### Crystals of three elements: effective electron mass and density

Below you will find 9 crystals of three elements, together with their effective electron mass and density. These numbers were calculated using GPAW 26.7.0 and PBEsol.

| crystal | electron mass (mₑ) | density (g/cm³) |
|---|---|---|
| SiGeO4 (P6_3mc) | 0.5 | 2.4 |
| KInS2 (I-42d) | 0.3 | 3.2 |
| Mg3CdO4 (P-43m) | 0.3 | 4.0 |
| Mn3ZnF8 (P-42m) | 0.5 | 4.6 |
| ScAgSe2 (R3m) | 0.6 | 5.6 |
| SrCu2O2 (I4_1/amd) | 0.3 | 5.7 |
| TaAlO4 (Cmc2_1) | 2.1 | 6.3 |
| Zr3HfO8 (P-4m2) | 0.8 | 7.3 |
| TaSbO4 (Pc) | 1.3 | 7.7 |

As a rule, crystals with a larger effective electron mass also have a higher density, though there are exceptions. Compared with SrCu2O2, SiGeO4 has the larger effective electron mass (0.5 mₑ against 0.3 mₑ), yet its density of 2.4 g/cm³ is lower than the 5.7 g/cm³ of SrCu2O2.